We calculated band gap and electron affinity for 14 films with (11-20) faces. The method was WC, and the program was SIESTA. The geometries used here were relaxed with r2SCAN first.

```
crystal	crystal structure	film	band gap (eV)	electron affinity (eV)
K4HgP2(11-20)	R-3m	11.2 Å	0.74	1.272
BaS(11-20)	NiAs type	4.4 Å	2.21	2.148
Ge3Sn(11-20)	P3m1	4.2 Å, H-capped	2.69	2.608
TiSiC2(11-20)	P3m1	6.5 Å	0.76	3.169
SrCuAs(11-20)	P6_3/mmc	6.3 Å	0.18	3.209
LiTaO3(11-20)	R3c	10.4 Å	3.45	3.260
GaAlN2(11-20)	P3m1	6.3 Å	2.30	3.506
Zn5Te4Se(11-20)	R3m	6.4 Å	1.80	3.580
ZnIn4P4S(11-20)	R3m	4.1 Å	1.82	3.594
GeSn4Te4Se(11-20)	R3m	4.3 Å	0.95	3.744
AlGa2As3(11-20)	P3m1	10.0 Å	0.80	4.191
Al3AsPN(11-20)	P3m1	5.5 Å	0.61	4.488
SiC2(11-20)	P3m1	5.9 Å	0.38	4.677
AlInO3(11-20)	R3c	10.3 Å	1.84	4.747
```

Of all entries, LiTaO3(11-20) has the largest band gap (3.45 eV). SrCuAs(11-20) has the smallest (0.18 eV). Knowing the electron affinity of a crystal here says little about its band gap. Consider SrCuAs(11-20) and LiTaO3(11-20). Their electron affinity is almost equal, at 3.209 eV and 3.260 eV. Their band gap is not, at 0.18 eV and 3.45 eV.